For 13 crystals of space group P-6m2 the calculated volume per atom and formation energy are given below. The calculations used PET-OMAD-S and were run in UPET 0.3.1. The mean atomic mass needs no calculation, since it follows from the formula of each crystal.

| crystal | mean atomic mass (u) | volume per atom (Å³) | formation energy (eV/atom) |
|---|---|---|---|
| Ti2CN | 30 | 11.4 | −1.24 |
| ZrGeN2 | 48 | 12.2 | −0.52 |
| V6SiGe | 51 | 12.9 | −0.29 |
| Cd3Si3B2C2 | 47 | 14.2 | 0.73 |
| Re3Mo | 164 | 14.8 | 0.10 |
| CaCu4Pt | 82 | 15.1 | −0.29 |
| GaAu2Si2B | 88 | 16.1 | 0.60 |
| Ag3Au3Sn2 | 144 | 18.3 | −0.07 |
| Ga5Hg | 92 | 18.9 | 0.06 |
| Pd2BiSb | 136 | 21.1 | −0.38 |
| CaHgGeSb2 | 111 | 29.3 | −0.21 |
| Cd4Sb2Se | 110 | 33.1 | −0.02 |
| Ba6AgBiN2 | 117 | 33.6 | −0.56 |

Broadly, a higher mean atomic mass comes with a larger volume per atom in this table, although the pattern is not strict. The tendency does not hold for Re3Mo and Cd4Sb2Se. Although Re3Mo has the higher mean atomic mass, 164 u compared with 110 u, its volume per atom of 14.8 Å³ is smaller than the 33.1 Å³ of Cd4Sb2Se. Of all entries, Ba6AgBiN2 shows the largest volume per atom (33.6 Å³) and Ti2CN the smallest (11.4 Å³). For the 3 entries that contain antimony, the mean volume per atom is 27.8 Å³. The remaining entries give 16.8 Å³.